Calculations with PBEsol in VASP yield the effective electron mass and minimum direct gap of 9 crystals of space group Cm that contain nitrogen, which the table collects.

| crystal | electron mass (mₑ) | minimum direct gap (eV) |
|---|---|---|
| HfSiN2O | 0.97 | 3.10 |
| Sc2GaN3 | 0.62 | 1.80 |
| AlInBN3 | 0.31 | 1.74 |
| YAl3In2N6 | 0.21 | 1.58 |
| ZrTiN2O | 1.16 | 1.47 |
| Sc4Al3N7 | 0.34 | 1.18 |
| Zr2SiGe3N8 | 0.17 | 1.09 |
| Y2In3BN6 | 0.22 | 0.77 |
| GaIn4BN6 | 0.09 | 0.62 |

The effective electron mass and the minimum direct gap mostly rise together: crystals with a larger effective electron mass usually show a larger minimum direct gap. The tendency does not hold for ZrTiN2O and Sc2GaN3. Although ZrTiN2O has a larger effective electron mass (1.16 mₑ, compared with 0.62 mₑ), its minimum direct gap is smaller: 1.47 eV against 1.80 eV. Among the crystals, 3 contain boron. Their minimum direct gaps average 1.04 eV, those of the others 1.70 eV. Of the crystals in the table, HfSiN2O has the largest minimum direct gap, 3.10 eV, and GaIn4BN6 the smallest minimum direct gap, 0.62 eV.